For 9 crystals of space group Cmcm, the volume per atom and minimum direct gap were calculated with optB88-vdW using SIESTA. The results are given below. The mean atomic mass in the table is taken from the chemical formula, not from the calculations.

| crystal | volume per atom (Å³) | mean atomic mass (u) | minimum direct gap (eV) |
|---|---|---|---|
| MgGeO3 | 9.60 | 29 | 2.2 |
| MgZnHF3 | 10.95 | 25 | 5.6 |
| Ti3N2O3 | 11.63 | 27 | 1.6 |
| CaSO4 | 12.84 | 23 | 6.3 |
| LiTaO3 | 14.15 | 47 | 3.6 |
| Zr3N2O3 | 14.56 | 44 | 2.8 |
| SnS | 25.60 | 75 | 0.7 |
| K2CuAs | 27.40 | 54 | 1.3 |
| PbSe | 30.23 | 143 | 0.9 |

Across the table, the mean atomic mass generally falls as the minimum direct gap rises. The tendency does not hold for LiTaO3 and Ti3N2O3. The minimum direct gap of LiTaO3 is larger, 3.6 eV against 1.6 eV, but its mean atomic mass, 47 u, is higher than that of Ti3N2O3, 27 u. The largest minimum direct gap in the table belongs to CaSO4, at 6.3 eV. The smallest minimum direct gap belongs to SnS, at 0.7 eV.